The table below has 7 molybdenum-doped crystals that contain aluminium in it. The columns are distance to the site's neighbours and density of states near the Fermi level. None of it is measured. It all comes from r2SCAN runs in VASP 6.6.1.

| crystal | crystal structure | defect | mean distance to neighbours (Å) | DOS within 0.4 eV of the Fermi level (states/eV per atom) |
|---|---|---|---|---|
| Nb3Al | Pm-3n | Mo-doped, cell of 32 atoms | 2.98 | 1.2 |
| TaAl3 | I4/mmm | Mo-doped, cell of 36 atoms | 2.80 | 0.2 |
| TiTaAl6 | Cmmm | Mo-doped, cell of 32 atoms | 2.79 | 0.3 |
| Zr2Al4C5 | R-3m | Mo-doped, cell of 33 atoms | 2.31 | 0.2 |
| TiNbAlC | P-3m1 | Mo-doped, cell of 32 atoms | 2.12 | 0.4 |
| TiTaAlC | P-3m1 | Mo-doped, cell of 32 atoms | 2.12 | 0.3 |
| V2AlC | P6_3/mmc | Mo-doped, cell of 32 atoms | 2.09 | 0.5 |

Which crystal has the largest distance to the site's neighbours? That's Mo-doped Nb3Al, at 2.98 Å. The smallest belongs to Mo-doped V2AlC, at 2.09 Å. In this set of crystals, the density of states near the Fermi level and the distance to the site's neighbours don't show a clear connection. Average the distance to the site's neighbours over the 4 crystals that contain carbon. You get 2.16 Å. Over the rest, 2.86 Å.